Mean nearest-neighbour distance, density and formation energy of crystals that contain tantalum

Calculated mean nearest-neighbour distance, density and formation energy for 11 crystals that contain tantalum. Method LDA, program VASP 6.6.1. The mean atomic mass column comes from the formula, not from the calculations.

| crystal | structure | mean nearest-neighbour distance (Å) | mean atomic mass (u) | density (g/cm³) | formation energy (eV/atom) |
|---|---|---|---|---|---|
| Ba2TiTaO6 | P4/mmm | 2.154 | 59.9 | 7.71 | -3.45 |
| Na4TaNb3O12 | Im-3m | 2.120 | 37.2 | 5.13 | -2.88 |
| HfTaN2 | P4/mmm | 2.202 | 96.9 | 15.03 | -1.75 |
| Ta2N | I4_1/amd | 2.135 | 125.3 | 16.27 | -1.11 |
| TaWN2 | P-6 | 2.046 | 98.2 | 14.96 | -1.04 |
| TaMo3N4 | P-3m1 | 2.147 | 65.6 | 11.03 | -0.96 |
| Ta2NbW5C2N6 | I4mm | 2.144 | 92.6 | 15.12 | -0.60 |
| TaReWAsP2 | Cm | 2.458 | 114.6 | 12.80 | -0.39 |
| HfTa3Si4 | Pmma | 2.583 | 104.2 | 11.08 | -0.35 |
| Ta3W5 | Pmmm | 2.739 | 182.8 | 18.90 | -0.09 |
| TaCu | WC type | 2.737 | 122.2 | 13.88 | 0.27 |

Of all entries, Ta3W5 has the highest density and Na4TaNb3O12 the lowest (18.90 g/cm³ and 5.13 g/cm³). Where the mean atomic mass is higher, the density is mostly higher too. TaReWAsP2 vs Ta2NbW5C2N6: the mean atomic mass of TaReWAsP2 is higher (114.6 u vs 92.6 u), its density lower (12.80 g/cm³ vs 15.12 g/cm³). Contrary to the trend. TaReWAsP2 is the less dense of the two even though its atoms are heavier. The reason is space: the volume per atom is 14.87 Å³ for TaReWAsP2, against 10.17 Å³ for Ta2NbW5C2N6. Another exception: the mean atomic mass of HfTa3Si4 is higher than that of HfTaN2 (104.2 u vs. 96.9 u), yet the density of HfTa3Si4 is lower (11.08 g/cm³ vs. 15.03 g/cm³). A larger volume per atom (15.61 Å³ for HfTa3Si4, 10.70 Å³ for HfTaN2) outweighs the heavier atoms of HfTa3Si4, so HfTa3Si4 is the less dense of the two. The 4 crystals that contain tungsten average 15.45 g/cm³ in density. The others average 11.45 g/cm³.

Not all of these crystals are necessarily makeable. This type of calculation does not decide that, and some exist only on paper.